For 9 crystals that contain gallium, the following table gives the formation energy, minimum direct gap and mean nearest-neighbour distance. All values were calculated with RPBE, using GPAW.

| crystal | structure | formation energy (eV/atom) | minimum direct gap (eV) | mean nearest-neighbour distance (Å) |
|---|---|---|---|---|
| GaInN2 | R-3m | 0.3633 | 0.531 | 2.2313 |
| GaP | Pa-3 | -0.2328 | 0.186 | 2.3702 |
| GaP | R-3m | -0.2830 | 1.108 | 2.3380 |
| GaAlP2 | P3m1 | -0.5155 | 1.519 | 2.4070 |
| LuAlGaN3 | Imm2 | -0.6569 | 1.282 | 2.1188 |
| GaAlN2 | P3m1 | -0.7130 | 2.498 | 1.9411 |
| GaAlN2 | Pmn2_1 | -0.7181 | 2.546 | 1.9347 |
| LuYGaN3 | Imm2 | -0.8796 | 1.290 | 2.2860 |
| AlGaIn2O6 | P-6m2 | -1.7808 | 1.778 | 2.0069 |

No crystal in the table exceeds GaAlN2 (Pmn2_1) in minimum direct gap, which reaches 2.546 eV there, and none falls below GaP (Pa-3), at 0.186 eV. There is a tendency for formation energy and minimum direct gap to run in opposite directions: a higher formation energy generally comes with a smaller minimum direct gap. The tendency has exceptions. One is GaAlN2 (P3m1), which has a higher formation energy than LuYGaN3 (-0.7130 eV/atom against -0.8796 eV/atom) but a minimum direct gap of 2.498 eV, larger than the 1.290 eV of LuYGaN3. Likewise, GaAlN2 (Pmn2_1) and AlGaIn2O6 do not follow the pattern. The formation energy of GaAlN2 (Pmn2_1) is higher than that of AlGaIn2O6 (-0.7181 eV/atom and -1.7808 eV/atom respectively), whereas its minimum direct gap is larger (2.546 eV against 1.778 eV).